Volume per atom and minimum direct gap for a set of crystals that contain silicon

We report the volume per atom and minimum direct gap of 14 crystals that contain silicon, calculated at the SCAN level with VASP 6.6.1. We list the mean atomic mass for reference. It follows from the formula.

| crystal | structure | volume per atom (Å³) | mean atomic mass (u) | minimum direct gap (eV) |
|---|---|---|---|---|
| SiO2 | P4_2/mnm | 7.767 | 20 | 6.5 |
| MgSiO3 | Cmcm | 8.059 | 20 | 6.0 |
| MgSiN2 | R3m | 10.750 | 20 | 2.1 |
| SiGeO4 | P-42_1m | 8.562 | 27 | 3.7 |
| SiS2 | P3_221 | 21.478 | 31 | 3.0 |
| BaNa2SiS4 | I-42m | 24.356 | 42 | 3.4 |
| MoSi2 | P6_222 | 13.244 | 51 | 0.7 |
| V2NiRuSi2 | R3m | 14.198 | 53 | 0.4 |
| Si3As4 | P-43m | 21.442 | 55 | 0.8 |
| Si3Ge5 | P-43m | 21.701 | 56 | 0.7 |
| SiGe2 | C2/m | 21.824 | 58 | 1.3 |
| Si2GeSn | P-4m2 | 24.203 | 62 | 0.5 |
| SiSe2 | P3_221 | 25.501 | 62 | 2.2 |
| BaNa2SiTe4 | I-42m | 34.918 | 90 | 1.4 |

The volume per atom is largest for BaNa2SiTe4 (34.918 Å³) and smallest for SiO2 (7.767 Å³). As a general tendency, the mean atomic mass is higher in crystals whose volume per atom is larger. Compare BaNa2SiS4 and Si3As4: the volume per atom is larger for BaNa2SiS4 (24.356 Å³ against 21.442 Å³), while the mean atomic mass of BaNa2SiS4 is lower (42 u against 55 u). Whether each of these crystals can actually be made is not settled by such calculations, and some are known only on paper.